Minimum direct gap and effective electron mass in crystals that contain oxygen

Using VASP 6.6.1 and PBE+D4, I worked out the minimum direct gap and effective electron mass of 15 crystals that contain oxygen. The results are gathered in the table. All structures were first relaxed with PBE, and the calculations start from those. The mean atomic mass in the table follows from the formula alone, not from any calculation.

| crystal | mean atomic mass (u) | minimum direct gap (eV) | electron mass (mₑ) |
|---|---|---|---|
| ZnO (P6_3mc) | 41 | 0.66 | 0.123 |
| Na6IBrO2 (P4/mmm) | 38 | 1.90 | 0.288 |
| Mg4As2O9 (P-3c1) | 26 | 3.14 | 0.369 |
| Zn6Al3GaO12 (Cm) | 33 | 1.46 | 0.245 |
| Zn4B3SbO10 (Cm) | 32 | 3.01 | 0.935 |
| MgZnCd2O4 (Pm) | 47 | 0.54 | 0.143 |
| SiO2 (P6_3/mmc) | 20 | 5.29 | 0.575 |
| SiO2 (P3_121) | 20 | 5.85 | 0.500 |
| MgO (P6_3mc) | 20 | 3.45 | 0.336 |
| Hg4B3SbO10 (Cm) | 62 | 1.55 | 1.124 |
| MgSiO3 (C2/m) | 20 | 4.73 | 0.421 |
| Cd4B3SbO10 (Cm) | 42 | 2.68 | 0.905 |
| Na2MgSi2O6 (R-3) | 20 | 3.64 | 0.432 |
| MgCu2Si2O6 (R-3) | 28 | 1.16 | 0.570 |
| Al2CuAgO4 (P-6m2) | 36 | 1.82 | 0.649 |

- Crystals with a larger minimum direct gap mostly turn out to have a lower mean atomic mass.
- The tendency does not hold for Cd4B3SbO10 compared with MgCu2Si2O6. Although the minimum direct gap of Cd4B3SbO10 is larger (2.68 eV against 1.16 eV), its mean atomic mass, 42 u, is higher than the 28 u of MgCu2Si2O6.
- The 5 crystals that contain silicon have a mean minimum direct gap of 4.13 eV, the others one of 2.02 eV.
- If I sort the table by minimum direct gap, SiO2 (P3_121) comes out on top at 5.85 eV and MgZnCd2O4 at the bottom at 0.54 eV.
- The minimum direct gap decreases step by step as one element moves down its group: Zn4B3SbO10 3.01 eV, Cd4B3SbO10 2.68 eV, Hg4B3SbO10 1.55 eV.